### Fermi velocities in crystals that contain cadmium

The table lists the Fermi velocities of 8 crystals that contain cadmium, calculated with PBE in GPAW 26.7.0. The calculations used structures previously relaxed with PBEsol. The mean atomic mass follows from the formula alone and was not calculated.

| crystal | structure | mean Fermi velocity (×10⁵ m/s) | mean atomic mass (u) |
|---|---|---|---|
| CdCuO2 | P4/mmm | 3.523 | 51.99 |
| CdRuP2 | R3m | 3.667 | 68.86 |
| ZnCdAsCl | P-6m2 | 4.075 | 72.04 |
| CdSnAsP | R3m | 3.628 | 84.25 |
| ZrCd | P4/nmm | 3.737 | 101.82 |
| CdRh | NiAs type | 4.841 | 107.66 |
| Cd3Pd | Cu3Au type | 11.683 | 110.91 |
| CdTe | rock salt | 5.634 | 120.00 |

The lowest Fermi velocity in the table is that of CdCuO2 (3.523 ×10⁵ m/s), and the highest Fermi velocity is that of Cd3Pd (11.683 ×10⁵ m/s). For the majority of entries, a higher Fermi velocity is accompanied by a higher mean atomic mass. Comparing CdRuP2 with CdSnAsP gives a counterexample. The Fermi velocity of CdRuP2 (3.667 ×10⁵ m/s) exceeds that of CdSnAsP (3.628 ×10⁵ m/s), while the mean atomic mass of CdRuP2 (68.86 u) is lower than that of CdSnAsP (84.25 u).